Table of volume per atom and band gap for crystals that contain oxygen

Below are the volume per atom and band gap of 14 crystals that contain oxygen. Each value was computed with PBE in GPAW. The volumes from PBE are usually a little above measured values. As a result, the densities are a little too low.

| crystal | volume per atom (Å³) | band gap (eV) |
|---|---|---|
| BaNa2SnO4 (P-6m2) | 18.070 | 0.00 |
| PbTiO3 (Amm2) | 13.060 | 2.16 |
| KZn4SbO3 (P-6m2) | 18.453 | 0.00 |
| W3MoO12 (R-3) | 13.975 | 0.38 |
| Zr2HO3 (Pn-3m) | 10.951 | 0.00 |
| AlFeBi2O6 (R3) | 12.331 | 0.97 |
| Mn6Cu2CO (P4/mmm) | 12.095 | 0.00 |
| Sr2HfTiO6 (Fm-3m) | 13.259 | 2.51 |
| CrAuO2 (R-3m) | 12.397 | 0.44 |
| MgAl2O4 (spinel) | 9.796 | 5.08 |
| CaTa2O6 (P4_2/mnm) | 12.919 | 2.61 |
| Sr2CaO3 (P-3m1) | 16.435 | 3.41 |
| MoO2 (rutile) | 11.084 | 0.00 |
| Ba3SrTaNbO9 (P3m1) | 16.073 | 3.15 |

In this set of crystals, band gap and volume per atom appear to be unrelated. Among the 3 crystals that contain strontium, the band gap averages 3.02 eV, and among the others it averages 1.06 eV.